### Exercise: density of states near the Fermi level and substitution energy for a set of point defects in crystals that contain aluminium

The density of states near the Fermi level and substitution energy of 11 point defects in crystals that contain aluminium appear in the table that follows. They come from calculations with PBE, carried out in CP2K 2026.2.

| crystal | crystal structure | defect | DOS within 0.4 eV of the Fermi level (states/eV per atom) | substitution energy (eV) |
|---|---|---|---|---|
| ZnAl3 | Cu3Au type | Cd-doped, cell of 32 atoms | 0.39 | 0.49 |
| AlPtMo6 | Pm-3 | Si-doped, cell of 32 atoms | 0.66 | −0.25 |
| Nb2AlC | R-3m | B-doped, cell of 28 atoms | 0.51 | 0.21 |
| AlNiCuAg | F-43m | In-doped, cell of 32 atoms | 0.42 | 0.86 |
| TiAl6W | P4/mmm | Hf-doped, cell of 32 atoms | 0.35 | 0.21 |
| Al2Cu | I4/mcm | Cd-doped, cell of 24 atoms | 0.36 | 0.70 |
| AlNi | CsCl type | Pb-doped, cell of 32 atoms | 0.44 | 3.31 |
| Al2NiRu | P4/mmm | Ir-doped, cell of 32 atoms | 0.34 | −0.63 |
| BaAlGe | P-6m2 | Sn-doped, +2.25% biaxial strain in the (0001) plane, cell of 24 atoms | 0.50 | 0.08 |
| Al3GaPN3 | P3m1 | In-doped, cell of 32 atoms | 0.09 | 2.63 |
| TiAl | P-3m1 | V-doped, cell of 36 atoms | 0.82 | 0.52 |

The density of states near the Fermi level does not follow the substitution energy in any obvious way here. At one end of the range of densities of states near the Fermi level stands V-doped TiAl, with 0.82 states/eV per atom. At the other end is In-doped Al3GaPN3, with 0.09 states/eV per atom.